Here we collect maximum zone-centre phonon frequency without LO shift and effective electron mass of 9 crystals that contain fluorine, each value calculated with r2SCAN using the unnamed plane-wave code.

\begin{tabular}{lrr}
\hline
crystal & max. phonon at Γ, no LO shift (cm⁻¹) & electron mass (mₑ) \\
\hline
MnNiF6 (R-3) & 601 & 4.2 \\
BaScBO3F2 (P-62c) & 1260 & 2.0 \\
Ba2CuO2F (R-3m) & 641 & 1.2 \\
PbF2 (Pnma) & 357 & 0.8 \\
Ba4ClF7 (Pm) & 339 & 0.5 \\
Cs2SiF6 (Fm-3m) & 719 & 0.5 \\
Ba2SrF6 (P-3m1) & 324 & 0.5 \\
BaIF (P4/nmm) & 248 & 0.5 \\
La2BiClF2 (P4mm) & 277 & 0.3 \\
\hline
\end{tabular}

The maximum zone-centre phonon frequency without LO shift and the effective electron mass tend to rise together here: a higher maximum zone-centre phonon frequency without LO shift usually comes with a larger effective electron mass. Cs2SiF6 and PbF2 do not fit the tendency. With the higher maximum zone-centre phonon frequency without LO shift (719 cm⁻¹ against 357 cm⁻¹), Cs2SiF6 still has the smaller effective electron mass (0.5 mₑ against 0.8 mₑ). For the maximum zone-centre phonon frequency without LO shift, BaScBO3F2 leads the table with 1260 cm⁻¹, and BaIF comes last with 248 cm⁻¹.